## Calculated bulk modulus and Young's modulus of crystals of two elements

For 14 crystals of two elements, the bulk modulus and Young's modulus were calculated with r2SCAN+D3(BJ) using GPAW and are given below. Mean atomic masses are obtained from the chemical formula, not from the calculations.

```
crystal             bulk modulus (GPa)  Young's modulus (GPa)  mean atomic mass (u)
HgTe (zinc blende)                  42                  36.87                 164.1
HfTe2 (Pa-3)                        74                  82.99                 144.6
SnTe2 (R-3m)                        30                  32.18                 124.6
HgS (Pnma)                          25                  29.25                 116.3
InS (R-3m)                          31                  43.26                  73.4
ZnSe (P4/nmm)                       28                  46.80                  72.2
TiSe2 (Pa-3)                        96                 104.56                  68.6
PBr3 (P6_3)                          7                  10.11                  67.7
SiSe2 (CdI2 type)                   43                  71.34                  62.0
Li3Pb (Fm-3m)                       29                  49.03                  57.0
AsP (R3m)                           56                 110.49                  52.9
AlN (NiAs type)                    268                 486.80                  20.5
HS (P4_12_12)                       12                  11.06                  16.5
Li3P (Fm-3m)                        49                 102.16                  12.9
```

AlN shows the highest bulk modulus in the table, 268 GPa, while PBr3 shows the lowest, 7 GPa. In general, the bulk modulus is higher where the Young's modulus is higher.

Li3Pb and HgTe run against this tendency. The Young's modulus is 49.03 GPa for Li3Pb and 36.87 GPa for HgTe, but the bulk modulus of Li3Pb, 29 GPa, is lower than that of HgTe, 42 GPa. The comparison of ZnSe with SnTe2 likewise departs from the trend: with a higher Young's modulus of 46.80 GPa against 32.18 GPa, ZnSe still has a lower bulk modulus, 28 GPa compared with 30 GPa.